Ionisation energy, electron affinity, band gap and surface energy across films with (010) faces that contain phosphorus

For 20 films with (010) faces that contain phosphorus, ionisation energy, electron affinity, band gap and surface energy were calculated with r2SCAN in VASP and are tabulated below.

\begin{tabular}{lrrrrrr}
\hline
crystal & crystal structure & film & ionisation energy (eV) & electron affinity (eV) & band gap (eV) & surface energy (J/m²) \\
\hline
Al3Ga2P5(010) & Cm & 3.9 Å & 6.14 & 3.67 & 2.473 & 0.79 \\
Al4As3P(010) & Cm & 7.9 Å & 5.86 & 3.73 & 2.126 & 0.80 \\
AlGa2InP4(010) & Cm & 5.9 Å & 5.85 & 4.40 & 1.454 & 0.83 \\
AlIn2P3(010) & Cc & 3.5 Å & 5.74 & 3.18 & 2.556 & 0.57 \\
Al2PN(010) & Cm & 5.2 Å & 5.68 & 3.59 & 2.087 & 1.30 \\
AlGaIn2P4(010) & Cm & 8.0 Å & 5.65 & 3.98 & 1.671 & 0.80 \\
GaIn3P4(010) & Cm & 8.1 Å & 5.62 & 3.67 & 1.956 & 0.63 \\
OsP2(010) & Pnnm & 11.8 Å & 5.56 & 4.81 & 0.748 & 2.00 \\
AlGa3PN3(010) & Cm & 5.0 Å & 5.53 & 3.83 & 1.698 & 1.19 \\
Al3AsP2(010) & Imm2 & 5.9 Å & 5.53 & 5.03 & 0.500 & 1.09 \\
In3AsPN(010) & Cm & 4.0 Å & 5.52 & 3.64 & 1.884 & 0.55 \\
AlGa2As2P(010) & Imm2 & 7.9 Å & 5.45 & 4.06 & 1.391 & 0.82 \\
GaIn2P3(010) & Imm2 & 12.1 Å & 5.28 & 3.78 & 1.502 & 0.76 \\
AlIn2As2P(010) & Imm2 & 12.5 Å & 5.20 & 3.78 & 1.426 & 0.61 \\
HgP4(010) & P2\_1/c & 7.8 Å & 5.08 & 4.45 & 0.635 & 0.77 \\
RuPSe(010) & P2\_1/c & 5.9 Å & 5.06 & 4.72 & 0.345 & 1.23 \\
CdP2(010) & Pna2\_1 & 11.0 Å & 4.93 & 3.84 & 1.092 & 0.79 \\
SrCaZn4P4(010) & C2/m & 4.0 Å & 4.44 & 2.48 & 1.958 & 0.75 \\
Sr3P4(010) & Fdd2 & 8.6 Å & 3.24 & 1.99 & 1.259 & 0.60 \\
Ba3P4(010) & Fdd2 & 4.6 Å & 2.75 & 1.55 & 1.199 & 0.52 \\
\hline
\end{tabular}

Among these crystals, Al3AsP2(010) shows the largest electron affinity and Ba3P4(010) the smallest, with 5.03 eV and 1.55 eV. Where the electron affinity is larger, the surface energy is usually higher too. Counter to this, the surface energy of HgP4(010) (0.77 J/m²) is lower than that of Al2PN(010) (1.30 J/m²), although HgP4(010) has the larger electron affinity (4.45 eV against 3.59 eV). Similar electron affinity (4.81 eV for OsP2(010), 4.72 eV for RuPSe(010)) does not imply similar surface energy here: 2.00 J/m² against 1.23 J/m².